## Computed longitudinal speed of sound and mean nearest-neighbour distance of crystals that contain palladium

We calculate the longitudinal speed of sound and mean nearest-neighbour distance of 8 crystals that contain palladium with SevenNet-0 in SevenNet and collect the values in the table below.

```
crystal             longitudinal speed of sound (km/s)  mean nearest-neighbour distance (Å)
TiPd (P4/mmm)                                    4.599                                2.793
AlPd (R-3m)                                      5.341                                2.637
PdAs2 (Pa-3)                                     4.148                                2.485
PdRuSiGe (Pmn2_1)                                4.858                                2.442
Al2PdRu (P4/mmm)                                 5.553                                2.603
CaPd (CsCl type)                                 3.845                                3.060
PdPt3 (Cu3Au type)                               3.894                                2.807
PdTe (NiAs type)                                 3.475                                2.822
```

CaPd has the largest mean nearest-neighbour distance in the table, 3.060 Å, and PdRuSiGe the smallest, 2.442 Å. Crystals with a larger mean nearest-neighbour distance mostly have a lower longitudinal speed of sound. Compare AlPd with PdAs2: AlPd has the larger mean nearest-neighbour distance (2.637 Å versus 2.485 Å) but the higher longitudinal speed of sound (5.341 km/s versus 4.148 km/s).